For 6 crystals that contain molybdenum, the net spin moment per atom and volume per atom were calculated with PW91 in SIESTA 5.4.2. The values are collected in the following table. The mean atomic mass in the table is not a calculated result but follows directly from the chemical formula.

| crystal | net moment per atom (μB) | mean atomic mass (u) | volume per atom (Å³) |
|---|---|---|---|
| CoMoSi (half-Heusler) | 0.26 | 60.99 | 14.28 |
| BaMoP2O8 (C2/m) | 0.17 | 35.27 | 14.51 |
| BaMoAsPO8 (Cm) | 0.17 | 38.93 | 15.01 |
| BaMoAs2O8 (C2/m) | 0.15 | 42.59 | 15.61 |
| Zn12WMo (R-3m) | 0.03 | 76.02 | 16.12 |
| Sr2TiMoS6 (I4/m) | 0.10 | 51.14 | 21.45 |

The net spin moment per atom and the volume per atom tend to move in opposite directions: where the net spin moment per atom is larger, the volume per atom is mostly smaller. One counterexample is Sr2TiMoS6, whose net spin moment per atom of 0.10 μB is larger than that of Zn12WMo (0.03 μB). Its volume per atom of 21.45 Å³ is nevertheless larger than the 16.12 Å³ found for Zn12WMo. Of all entries, Sr2TiMoS6 shows the largest volume per atom and CoMoSi the smallest, with values of 21.45 Å³ and 14.28 Å³. Of the crystals in the table, 3 contain oxygen. Their mean volume per atom is 15.04 Å³, against 17.28 Å³ for the others.